# Table of ionisation energy, minimum direct gap and electron affinity for films that contain mercury

Calculated ionisation energy, minimum direct gap and electron affinity (method HSE06, code unnamed) are tabulated for 11 films that contain mercury. All calculations start from structures previously relaxed with PBEsol.

```
crystal,crystal structure,film,ionisation energy (eV),minimum direct gap (eV),electron affinity (eV)
ZnHgTeSe(11-20),R3m,4.3 Å,5.85,2.412,3.44
CdHgTeS(11-20),R3m,4.4 Å,5.92,2.371,3.55
Cd3HgGe4N8(010),–,"14 Å, Hg at the surface",6.49,2.264,4.40
Zn4HgTe2Se3(11-20),R3m,8.3 Å,5.77,2.225,3.54
ZnHgSeS(11-20),R3m,16.3 Å,6.19,1.731,4.46
Hg3SeS2(010),Cm,6.3 Å,5.93,1.634,4.30
Hg5Ge3Sn2S5(11-20),–,"9 Å, Sn at the surface",4.74,1.341,3.87
Hg5Si2Ge3S5(11-20),–,"9 Å, Si at the surface",5.42,1.305,4.55
Hg5Ge3Pb2S5(11-20),–,"9 Å, Pb at the surface",4.27,1.302,3.38
Ga2HgSe2(010),C2/m,5.6 Å,5.39,1.300,4.09
Hg2TeSe(11-20),P3m1,11.2 Å,5.53,1.125,4.40
```

The minimum direct gap ranges from 1.125 eV for Hg2TeSe(11-20) to 2.412 eV for ZnHgTeSe(11-20). A higher ionisation energy mostly goes with a larger minimum direct gap. ZnHgSeS(11-20) has a higher ionisation energy than ZnHgTeSe(11-20), 6.19 eV against 5.85 eV, but a smaller minimum direct gap, 1.731 eV against 2.412 eV. This runs against the trend. A further exception: Hg2TeSe(11-20) has the higher ionisation energy (5.53 eV against 4.74 eV for Hg5Ge3Sn2S5(11-20)), yet its minimum direct gap is smaller (1.125 eV against 1.341 eV).